I computed the change in volume per atom and distance to the site's neighbours for 8 point defects in crystals that contain titanium with PET-OMAD-S, using UPET, and collect the results in the following table.

\begin{tabular}{lrrrr}
\hline
crystal & crystal structure & defect & change in volume (\%) & mean distance to neighbours (Å) \\
\hline
TiTaSi4 & Amm2 & W-doped, cell of 30 atoms & -0.586 & 2.67 \\
TiVCN & R3m & 14.3\% Sn & 2.561 & 2.17 \\
ZrTiN2 & P-6m2 & 11.1\% Ta & -0.722 & 2.18 \\
Zr2HfTiSi4 & Pm & 25\% Nb & -1.863 & 2.66 \\
Ti2Rh & I4/mmm & 5.56\% Nb & 0.607 & 2.88 \\
ZrTi2C & P6\_3/mmc & 12.5\% P & 2.240 & 2.29 \\
Ti3Al2W3C4 & P-3m1 & Nb-doped, cell of 48 atoms & 0.332 & 2.13 \\
Ti3Mn8Al & P3m1 & V-doped, cell of 36 atoms & -0.571 & 2.74 \\
\hline
\end{tabular}

- The distance to the site's neighbours ranges from 2.13 Å for Nb-doped Ti3Al2W3C4 up to 2.88 Å for Ti2Rh with 5.56% Nb.
- Knowing the change in volume per atom of a crystal in this table tells me little about its distance to the site's neighbours.
- Of the crystals in the table, 3 contain carbon. Their mean distance to the site's neighbours is 2.20 Å, against 2.63 Å for the remaining ones.